The table below lists the surface energy, work function and density of states near the Fermi level of 6 films with (10-10) faces that contain strontium. All values were calculated with PBEsol using VASP.

| crystal | crystal structure | film | surface energy (J/m²) | work function (eV) | DOS within 0.2 eV of the Fermi level (states/eV per atom) |
|---|---|---|---|---|---|
| Sr(10-10) | hcp | 7.2 Å | 0.40 | 2.574 | 1.40 |
| Sr5Mg(10-10) | R32 | 8.1 Å | 0.38 | 2.629 | 1.16 |
| SrMg2(10-10) | P6_3/mmc | 11.1 Å | 0.59 | 2.806 | 0.90 |
| SrCaMg4(10-10) | P6_3mc | 16.5 Å | 0.62 | 3.005 | 0.80 |
| Ba2SrPt3Sb3(10-10) | R32 | 6.8 Å | 0.77 | 3.194 | 0.42 |
| SrIn2(10-10) | P6_3/mmc | 8.7 Å | 1.06 | 4.264 | 0.85 |

The density of states near the Fermi level ranges from 0.42 states/eV per atom for Ba2SrPt3Sb3(10-10) to 1.40 states/eV per atom for Sr(10-10). There is a tendency in the table for the density of states near the Fermi level to be lower where the work function is larger. SrIn2(10-10) and SrCaMg4(10-10) are one example that goes against this tendency. SrIn2(10-10) has the larger work function (4.264 eV against 3.005 eV), but its density of states near the Fermi level is higher: 0.85 states/eV per atom against 0.80 states/eV per atom.